Density, elastic constant C11 and elastic constant C44 of crystals of space group R-3m

For each of 10 crystals of space group R-3m, the table gives density, elastic constant C11 and elastic constant C44. These are SevenNet-0 results obtained with SevenNet 0.13.0.

| crystal | density (g/cm³) | C11 (GPa) | C44 (GPa) |
|---|---|---|---|
| Hf6AlC7 | 11.477 | 438 | 139.63 |
| Y3AlN4 | 5.506 | 262 | 91.11 |
| Ni5Cu3 | 9.089 | 283 | 52.53 |
| Ga5Co2Ru3 | 9.623 | 264 | 51.35 |
| Al4CoNi2Ru | 6.446 | 251 | 37.89 |
| CuAsTe2 | 6.971 | 93 | 30.83 |
| Mg6ZnSe7 | 4.369 | 109 | 25.25 |
| KYF4 | 3.430 | 97 | 25.09 |
| TlAgO2 | 8.356 | 105 | 4.66 |
| ScCuS2 | 3.272 | 78 | 2.36 |

The density of Hf6AlC7, 11.477 g/cm³, is the highest in the table. That of ScCuS2, 3.272 g/cm³, is the lowest. Crystals with a higher density mostly have a higher elastic constant C11 as well. One exception: CuAsTe2, with density 6.971 g/cm³, has an elastic constant C11 of 93 GPa, while Mg6ZnSe7, with density 4.369 g/cm³, has 109 GPa. So CuAsTe2 has the higher density but its elastic constant C11 is lower.